## Calculated volume per atom and formation energy for crystals that contain vanadium

The rows hold 16 crystals that contain vanadium. Their volume per atom and formation energy are calculated values, obtained with PBE in VASP 6.6.1. The mean atomic mass was not computed. It is read off the chemical formula.

```
crystal    structure  volume per atom (Å³)  formation energy (eV/atom)  mean atomic mass (u)
VO         rock salt                   9.6                      -1.458                  33.5
NbV2C3          Immm                   9.9                      -0.440                  38.5
TaVO5           I4mm                  17.4                      -2.422                  44.6
LuVN2F2        P-4m2                  11.7                      -1.880                  48.7
V3Co2Si        Fd-3m                  12.3                      -0.332                  49.8
NbVC            P3m1                  12.6                      -0.481                  52.0
VAsP            Pnma                  14.4                      -0.377                  52.3
HfTi2VSi4       Pmmm                  15.0                      -0.422                  54.7
LiV8Ag3       P4/mmm                  15.1                       0.378                  61.5
V9Tc4P      P6_3/mmc                  14.3                      -0.093                  62.7
MgV4Ge11        P4mm                  17.2                       0.190                  64.2
Dy3V2B2C3     I4/mmm                  14.0                      -0.251                  64.7
VFe2Rh          R-3m                  12.1                      -0.102                  66.4
VCr2Sn          Ama2                  14.8                       0.125                  68.4
V8MnAlAu2       Pmmm                  14.2                      -0.079                  73.6
V3Pt           Pm-3n                  13.9                      -0.438                  87.0
```

Formation energy and mean atomic mass go together, as a rule. A higher formation energy mostly comes with a higher mean atomic mass. LiV8Ag3 breaks the tendency. With 0.378 eV/atom, its formation energy is higher than the -0.438 eV/atom of V3Pt. Its mean atomic mass of 61.5 u is lower than the 87.0 u of V3Pt. In formation energy, NbV2C3 and V3Pt are close, at -0.440 eV/atom and -0.438 eV/atom. In mean atomic mass they are far apart, at 38.5 u and 87.0 u. No crystal in the table exceeds LiV8Ag3 in formation energy, at 0.378 eV/atom. None falls below TaVO5, at -2.422 eV/atom.